# Crystals of space group P222_1: lattice parameter c, formation energy and volume per atom

Calculations with PBE in CP2K give the lattice parameter c, formation energy and volume per atom of the 6 crystals of space group P222_1 shown in the table.

| crystal | c (Å) | formation energy (eV/atom) | volume per atom (Å³) |
|---|---|---|---|
| GaInSbN | 5.0702 | 0.19 | 22.7 |
| TiSi2Ge4Sn | 5.6831 | 0.22 | 24.8 |
| In4Sb2AsP | 6.3652 | −0.16 | 32.4 |
| HfSi2GeO8 | 5.2185 | −2.42 | 10.7 |
| CdHgSeS | 6.1115 | −0.43 | 28.6 |
| GaInSbAs | 6.2043 | −0.19 | 30.1 |

- The volume per atom and the lattice parameter c tend to rise together: where the volume per atom is larger, the lattice parameter c is usually larger too.
- The trend does not hold for every pair. GaInSbN has the larger volume per atom (22.7 Å³ against 10.7 Å³), yet its lattice parameter c is smaller than that of HfSi2GeO8 (5.0702 Å against 5.2185 Å).
- The lattice parameter c is largest for In4Sb2AsP and smallest for GaInSbN, at 6.3652 Å and 5.0702 Å respectively.